Calculated gap between filled and empty levels and change in volume per atom for sodium-doped crystals

The table lists the gap between filled and empty levels and change in volume per atom of 9 sodium-doped crystals. All values were calculated with PBEsol in GPAW.

```
crystal  crystal structure                      defect  gap between filled and empty levels (eV)  change in volume (%)
LiBr              wurtzite  Na-doped, cell of 36 atoms                                     4.710                  1.91
Li2S          antifluorite  Na-doped, cell of 48 atoms                                     3.227                  1.67
RbKH2               P4/mmm  Na-doped, cell of 32 atoms                                     2.375                 -1.87
KLiTe               P4/nmm  Na-doped, cell of 24 atoms                                     2.328                 -1.63
LiGaSe2              P-4m2  Na-doped, cell of 32 atoms                                     1.152                  2.18
LiTaS2            P6_3/mmc  Na-doped, cell of 32 atoms                                     0.667                  1.94
CaB2S4                Cccm  Na-doped, cell of 42 atoms                                     0.000                  0.02
CdAs2               I4_122  Na-doped, cell of 24 atoms                                     0.000                  1.65
CaCl2                 Pnnm  Na-doped, cell of 24 atoms                                     0.000                  0.30
```

In this table the change in volume per atom and the gap between filled and empty levels show no clear relation.